Crystals of space group P3m1: minimum direct gaps

Below you will find 12 crystals of space group P3m1, together with their minimum direct gaps. These numbers were calculated using VASP and r2SCAN. A separate method, PBEsol, was used to relax the crystal structures before these calculations were run. Only the mean atomic mass column was not calculated in this way: it is taken from the formula.

```
crystal    mean atomic mass (u)  minimum direct gap (eV)
Al3P2N                       26                    0.501
SiSn                         73                    0.762
AlB3P2N2                     19                    1.183
GaBP2                        36                    1.309
Y2Sc3AlN6                    35                    1.378
Zn3CdSe4                     78                    1.457
Ca2SbCl                      59                    1.725
LiAlS2                       25                    2.122
Mg2AsI                       63                    2.306
BaBeS2                       53                    2.371
AlGa2BN4                     29                    3.483
HfSi3O8                      33                    5.036
```

Of the crystals in the table, HfSi3O8 has the largest minimum direct gap, at 5.036 eV, and Al3P2N has the smallest, at 0.501 eV. There is no clear link between the minimum direct gap and the mean atomic mass among these crystals. Splitting the table in two is useful here: the 3 crystals that contain phosphorus average 0.998 eV in minimum direct gap, and the others average 2.293 eV.